For 9 sheets that contain aluminium, the ionisation energy, energy above the bulk, minimum direct gap and electron affinity given here come from PBE+D3(BJ) calculations run in Quantum ESPRESSO.

<table>
<tr><th>crystal</th><th>form</th><th>ionisation energy (eV)</th><th>energy above the bulk (J/m²)</th><th>minimum direct gap (eV)</th><th>electron affinity (eV)</th></tr>
<tr><td>AlAuSe2</td><td>2 layers</td><td>4.81</td><td>0.43</td><td>0.5</td><td>4.281</td></tr>
<tr><td>AlHO2</td><td>3 layers</td><td>5.72</td><td>1.12</td><td>4.5</td><td>1.235</td></tr>
<tr><td>Al2SeS</td><td>single layer</td><td>6.06</td><td>0.28</td><td>2.7</td><td>4.005</td></tr>
<tr><td>Al2Cu2Bi2S3Cl8</td><td>single layer</td><td>6.17</td><td>0.24</td><td>1.4</td><td>4.818</td></tr>
<tr><td>AlAgCl4</td><td>2 layers</td><td>6.47</td><td>0.22</td><td>3.2</td><td>3.416</td></tr>
<tr><td>AlBr3</td><td>3 layers</td><td>6.90</td><td>0.21</td><td>3.8</td><td>3.213</td></tr>
<tr><td>MgAl2H8</td><td>3 layers</td><td>7.74</td><td>0.38</td><td>4.8</td><td>3.245</td></tr>
<tr><td>AlClO</td><td>2 layers</td><td>7.87</td><td>0.24</td><td>6.0</td><td>2.087</td></tr>
<tr><td>AlCl3</td><td>single layer</td><td>7.90</td><td>0.19</td><td>5.5</td><td>2.358</td></tr>
</table>

Among these crystals, the highest energy above the bulk belongs to AlHO2 and the lowest energy above the bulk to AlCl3. The ionisation energy tends to run against the energy above the bulk: a higher energy above the bulk usually comes with a lower ionisation energy. MgAl2H8 and Al2Cu2Bi2S3Cl8 go against this tendency: MgAl2H8 has the higher energy above the bulk (0.38 J/m² against 0.24 J/m²), yet its ionisation energy is higher (7.74 eV against 6.17 eV). Another counterexample comes from AlClO, whose energy above the bulk (0.24 J/m²) is higher than that of AlBr3 (0.21 J/m²). Its ionisation energy, however, is higher, at 7.87 eV versus 6.90 eV for AlBr3. The 4 crystals that contain chlorine have a mean energy above the bulk of 0.22 J/m², the others one of 0.48 J/m².